Calculated lattice parameter c, lattice parameter b and mean nearest-neighbour distance: crystals of space group Ibam

Let me start with what is in the table: 7 crystals of space group Ibam and their lattice parameter c, lattice parameter b and mean nearest-neighbour distance, each value from a CP2K calculation with PBE+D3.

```
crystal,c (Å),b (Å),mean nearest-neighbour distance (Å)
NaAlHg2As2,6.957,11.49,2.64
K2NaAlAs2,6.444,14.96,2.88
Ca2ZnBi2,6.665,13.26,2.95
Sr2ZnBi2,6.947,13.85,3.03
Ba2ZnBi2,7.194,14.49,3.11
Sr2HgBi2,7.132,14.06,3.16
Ba2HgBi2,7.416,14.71,3.24
```

Nothing in the table has a mean nearest-neighbour distance above that of Ba2HgBi2, 3.24 Å, or below that of NaAlHg2As2, 2.64 Å. On the whole, mean nearest-neighbour distance and lattice parameter c go up together, in the sense that crystals whose mean nearest-neighbour distance is larger mostly have a larger lattice parameter c.

Not every pair fits. With 2.95 Å, Ca2ZnBi2 has a larger mean nearest-neighbour distance than NaAlHg2As2 (2.64 Å), and still its lattice parameter c of 6.665 Å is smaller than that of NaAlHg2As2, 6.957 Å. Here is a group trend. Moving one element down its column of the periodic table, the mean nearest-neighbour distance grows each time: Ca2ZnBi2 2.95 Å, Sr2ZnBi2 3.03 Å, Ba2ZnBi2 3.11 Å.